# Elastic constant C44 and minimum optical phonon frequency for crystals of space group P3m1

For 11 crystals of space group P3m1, the elastic constant C44 and minimum optical phonon frequency were calculated with PET-OMat-S in UPET. The values are given below. The mean atomic mass requires no calculation beyond the formula.

| crystal | C44 (GPa) | min. optical phonon at Γ (cm⁻¹) | mean atomic mass (u) |
|---|---|---|---|
| CdSn2Te2Se | 1.4 | 41.70 | 114 |
| Li18Si3Sn5 | 17.6 | 27.79 | 31 |
| Hg8Te3Se4S | 11.3 | 11.71 | 146 |
| MgZnCd2S4 | 17.5 | 37.65 | 55 |
| Al2GaSb3 | 25.6 | 43.93 | 81 |
| HfTaVN3 | 167.4 | 94.90 | 75 |
| Zn5HgTeSe5 | 19.7 | 23.27 | 87 |
| Al6AsP5 | 38.2 | 55.58 | 33 |
| HfNbWC3 | 212.2 | 87.15 | 82 |
| Al4GaBN6 | 104.0 | 100.63 | 23 |
| CdHg4S5 | 14.2 | 12.96 | 108 |

- The elastic constant C44 ranges from 1.4 GPa for CdSn2Te2Se to 212.2 GPa for HfNbWC3.
- A tendency is seen for the minimum optical phonon frequency to be higher in crystals whose elastic constant C44 is higher.
- An exception is Zn5HgTeSe5: its elastic constant C44 is higher than that of CdSn2Te2Se (19.7 GPa against 1.4 GPa), yet its minimum optical phonon frequency is lower (23.27 cm⁻¹ against 41.70 cm⁻¹).
- Split by whether they contain selenium, the crystals give mean elastic constants C44 of 10.8 GPa (3 crystals) and 74.6 GPa (the rest).